**Crystals of three elements: calculated density and mean nearest-neighbour distance**

For 16 crystals of three elements, the density and mean nearest-neighbour distance listed here were calculated with r2SCAN, using VASP.

| crystal | density (g/cm³) | mean nearest-neighbour distance (Å) |
|---|---|---|
| TaW2N3 (I4/mmm) | 15.2 | 2.1293 |
| TaNbC (P31m) | 11.4 | 2.1824 |
| Nb5Ga2W (P-4m2) | 9.7 | 2.5999 |
| InCuAg2 (P-6m2) | 9.3 | 2.7587 |
| Ba3WO6 (Fm-3m) | 6.6 | 2.2278 |
| W3MoO12 (Pmmm) | 6.3 | 1.9006 |
| LaInO (P4/nmm) | 6.3 | 2.6342 |
| ScGaN2 (C2/m) | 5.6 | 2.1390 |
| SrCu2O3 (Cmmm) | 5.5 | 2.0188 |
| Ti3NbSi4 (Pmm2) | 4.8 | 2.6648 |
| BaMg2As2 (I4/mmm) | 4.3 | 2.8513 |
| Rb2SeBr6 (Fm-3m) | 4.0 | 2.8462 |
| B4AsP3 (I-42m) | 3.6 | 1.9736 |
| GaAlP2 (P-4m2) | 3.2 | 2.3651 |
| Mg3ZnS4 (P4/mmm) | 3.2 | 2.5576 |
| K2HN (R3m) | 1.9 | 1.7934 |

In this table the mean nearest-neighbour distance and the density show no clear relation. Although Nb5Ga2W and Mg3ZnS4 are almost alike in mean nearest-neighbour distance, at 2.5999 Å and 2.5576 Å, their densities of 9.7 g/cm³ and 3.2 g/cm³ are clearly apart.